### Point defects in crystals that contain gallium: distance to the site's neighbours and change in volume per atom

The table lists 18 point defects in crystals that contain gallium with their distance to the site's neighbours and change in volume per atom. We calculate all values with MACE-MPA-0 in MACE.

| crystal | crystal structure | defect | mean distance to neighbours (Å) | change in volume (%) |
|---|---|---|---|---|
| GaAlN2 | Cm | 25% Si | 1.80 | −2.087 |
| GaN | wurtzite | Re-doped, cell of 36 atoms | 2.03 | 1.179 |
| InGaZnO4 | R3m | Pb-doped, cell of 28 atoms | 2.17 | 4.665 |
| GaInO3 | P6_3/mmc | P-doped, cell of 30 atoms | 2.22 | 3.988 |
| GaBP2 | P-4m2 | Sn-doped, cell of 32 atoms | 2.47 | 1.736 |
| AgGaS2 | I-42d | As-doped, cell of 32 atoms | 2.47 | 0.672 |
| GaSb | zinc blende | 6.25% Ge | 2.49 | −1.320 |
| Al2GaIn2P5 | R3m | S-doped, cell of 30 atoms | 2.52 | 0.202 |
| Al4GaAs4P | R3m | Se-doped, cell of 40 atoms | 2.57 | −0.298 |
| GaFe3 | P6_3/mmc | Co-doped, cell of 24 atoms | 2.58 | −0.136 |
| Ga2TeS2 | I4_1md | Cl-doped, cell of 30 atoms | 2.61 | 0.091 |
| Ga3Sb2As | Pm | Ti-doped, cell of 24 atoms | 2.66 | 0.526 |
| Ga3SbAs2 | P3m1 | Bi-doped, cell of 36 atoms | 2.70 | 0.660 |
| LiGaTe2 | R3m | Ti-doped, cell of 28 atoms | 2.71 | 1.151 |
| GaIn2BiP2 | P3m1 | 12.5% Se, −1% biaxial strain in the (0001) plane | 2.71 | 0.796 |
| GaInTe2 | R-3m | 7.14% As | 2.81 | −1.814 |
| Ga2InAu2 | P6_3/mmc | Cd-doped, cell of 30 atoms | 2.93 | −0.097 |
| Nb3Ga | Pm-3n | 25% Cd | 2.99 | 2.238 |

The distance to the site's neighbours neither rises nor falls in any clear way with the change in volume per atom here. The 3 crystals that contain aluminium have a mean distance to the site's neighbours of 2.30 Å. The others have a mean of 2.57 Å. GaAlN2 with 25% Si shows the smallest distance to the site's neighbours, 1.80 Å. Nb3Ga with 25% Cd shows the largest, 2.99 Å.